### Films that contain nickel with their calculated maximum atomic spin moment, surface energy and mean nearest-neighbour distance

Listed are 11 films that contain nickel and their maximum atomic spin moment, surface energy and mean nearest-neighbour distance. The calculations used LDA and were carried out in VASP.

| crystal | crystal structure | film | max. spin moment of an atom (μB) | surface energy (J/m²) | mean nearest-neighbour distance (Å) |
|---|---|---|---|---|---|
| Fe3NiB2(110) | Fmm2 | 5.3 Å | 2.332 | 3.212 | 2.0215 |
| Fe2CoNi(110) | P4/mmm | 5.1 Å | 2.614 | 3.159 | 2.3918 |
| FeCoNi(010) | Imm2 | 7.0 Å | 2.587 | 3.054 | 2.3933 |
| Fe2Ni3(100) | C2/m | 7.1 Å | 2.735 | 3.016 | 2.3660 |
| FeNi3(111) | Cu3Au type | 4.0 Å | 2.707 | 2.527 | 2.3578 |
| NiPt(10-10) | R-3m | 6.2 Å | 0.715 | 2.464 | 2.4763 |
| Ni5Pd2(100) | C2/m | 8.3 Å | 0.739 | 2.446 | 2.4015 |
| MnAl2Ni(110) | P4/mmm | 5.9 Å | 2.238 | 2.173 | 2.4226 |
| MnZn2Ni(110) | P4/mmm | 3.7 Å | 3.001 | 2.020 | 2.4219 |
| MnNi2Sb(110) | Heusler | 4.2 Å | 3.504 | 1.379 | 2.4434 |
| In2CoNi(110) | P4/mmm | 8.6 Å | 0.367 | 1.286 | 2.5895 |

- In most pairs of crystals, the one with the larger mean nearest-neighbour distance has the lower surface energy.
- NiPt(10-10) and MnZn2Ni(110) go against this. Although NiPt(10-10) has the larger mean nearest-neighbour distance of the two (2.4763 Å and 2.4219 Å), its surface energy of 2.464 J/m² is higher than the 2.020 J/m² of MnZn2Ni(110).
- Fe3NiB2(110) has the highest surface energy in the table, 3.212 J/m². The lowest surface energy belongs to In2CoNi(110), at 1.286 J/m².
- The mean surface energy is 2.994 J/m² for the 5 crystals that contain iron and 1.961 J/m² for all others.